# Crystals with the half-Heusler structure that contain germanium: band gap and lattice parameter a

This table contains 12 crystals with the half-Heusler structure that contain germanium. Their band gap and lattice parameter a were not taken from experiment but calculated with LDA in GPAW.

| crystal | band gap (eV) | a (Å) |
|---|---|---|
| CoSiGe | 0.0 | 5.4148 |
| TiNiGe | 0.7 | 5.5382 |
| HfNiGe | 0.6 | 5.7369 |
| PtSiGe | 0.0 | 5.8267 |
| TiPdGe | 0.7 | 5.8318 |
| LiGaGe | 0.0 | 5.8936 |
| LiAlGe | 0.0 | 5.9124 |
| HfPdGe | 0.6 | 6.0145 |
| ZrPtGe | 1.3 | 6.0810 |
| ScAuGe | 0.4 | 6.1408 |
| LiInGe | 0.0 | 6.2126 |
| LiTlGe | 0.0 | 6.3356 |

At the upper end of the range of lattice parameter a lies LiTlGe with 6.3356 Å. At the lower end lies CoSiGe with 5.4148 Å. Within this set of crystals, the band gap cannot be inferred from the lattice parameter a, since no clear connection between the two is present. Of the crystals listed, 4 contain lithium. Their mean lattice parameter a is 6.0885 Å, against 5.8231 Å for the remaining entries.

Calculated band gaps from LDA usually fall below the measured ones.